# Crystals that contain manganese: maximum atomic spin moment and Fermi velocity

For 9 crystals that contain manganese, the maximum atomic spin moment and Fermi velocity were calculated at the r2SCAN+rVV10 level using VASP. The results are collected in the following table. All structures had been relaxed with PBEsol before these calculations were made.

```
crystal             max. spin moment of an atom (μB)  mean Fermi velocity (×10⁵ m/s)
MnGaAgPt (F-43m)                                 4.0                            8.57
MnCo2Sb (Heusler)                                3.6                            8.42
MnAgPtPb (F-43m)                                 4.2                            7.62
MnAgPtGe (F-43m)                                 4.1                            7.12
MnFeTe2 (P-3m1)                                  3.9                            4.56
MnCdCoSi (P4mm)                                  3.0                            4.56
MnMoAsP (P3m1)                                   2.6                            3.53
Mn3Pd (Cu3Au type)                               3.1                            2.40
Mn2AsCl (P3m1)                                   4.4                            1.93
```

The Fermi velocity is highest for MnGaAgPt and lowest for Mn2AsCl, at 8.57 ×10⁵ m/s and 1.93 ×10⁵ m/s respectively. Within this set, the Fermi velocity does not follow the maximum atomic spin moment in any clear way. Averaged over the 3 crystals that contain platinum, the Fermi velocity is 7.77 ×10⁵ m/s, compared with 4.23 ×10⁵ m/s for the remaining crystals.